Listed below are 6 films with (11-20) faces together with their mean nearest-neighbour distance and surface energy, as calculated in UPET at the PET-OMAD-S level.

| crystal | crystal structure | film | mean nearest-neighbour distance (Å) | surface energy (J/m²) |
|---|---|---|---|---|
| ScAlN2(11-20) | R3m | 11.5 Å | 1.919 | 1.45 |
| Ti(11-20) | hcp | 8.8 Å | 2.759 | 2.00 |
| InN(11-20) | wurtzite | 10.7 Å | 2.117 | 1.42 |
| GaInAs2(11-20) | P3m1 | 4.1 Å | 2.479 | 0.45 |
| Al3In2As3P2(11-20) | R3m | 6.1 Å | 2.443 | 0.74 |
| NbSiC2(11-20) | P6_3mc | 4.8 Å | 1.876 | 1.86 |

The highest surface energy in the table belongs to Ti(11-20), at 2.00 J/m², and the lowest to GaInAs2(11-20), at 0.45 J/m². Sorting the crystals by surface energy does not bring any clear order to the mean nearest-neighbour distance. Averaged over the 3 crystals that contain indium, the surface energy is 0.87 J/m². For the remaining crystals it is 1.77 J/m².